## Table: band gap and surface energy, films that contain scandium

Table of band gap and surface energy, calculated with PBE in Quantum ESPRESSO, covering 17 films that contain scandium.

| crystal | crystal structure | film | band gap (eV) | surface energy (J/m²) |
|---|---|---|---|---|
| ScB2N3(100) | C2/m | 5.3 Å | 0.00 | 0.170 |
| ScNbO4(001) | I4_1/a | 8.0 Å | 3.32 | 0.616 |
| ScAu3(0001) | P6_3/mmc | 4.8 Å | 0.00 | 0.884 |
| Sc3AlInN5(010) | Imm2 | 4.5 Å | 1.40 | 0.919 |
| La2ScInO6(010) | P2_1/c | 11.5 Å | 2.69 | 1.051 |
| Sc4GaIn(11-20) | P-6m2 | 7.4 Å | 0.00 | 1.163 |
| Y2ScNbO7(010) | Cm | 14.4 Å | 3.68 | 1.173 |
| ScAl2N3(10-10) | P-3m1 | 9.1 Å | 1.29 | 1.177 |
| LiSc2Pt(110) | Heusler | 9.3 Å | 0.00 | 1.238 |
| ScCu(110) | CsCl type | 18.5 Å | 0.00 | 1.264 |
| ScGaN2(11-20) | P3m1 | 6.7 Å | 1.93 | 1.327 |
| YSc5N6(100) | C2/m | 6.9 Å | 0.24 | 1.335 |
| Y2ScAlN4(11-20) | R3m | 8.2 Å | 0.66 | 1.938 |
| Y2ScInN4(010) | Cm | 8.4 Å | 0.82 | 1.996 |
| YSc2AlN4(11-20) | R3m | 8.0 Å | 1.65 | 2.142 |
| Sc2InN3(10-10) | P-3m1 | 8.5 Å | 0.25 | 2.608 |
| YSc2N3(10-10) | P-3m1 | 11.4 Å | 0.00 | 2.822 |

Between the surface energy and the band gap there is no clear connection in this set. Mean surface energy: 1.901 J/m² for the 6 crystals that contain yttrium, 1.129 J/m² for the rest.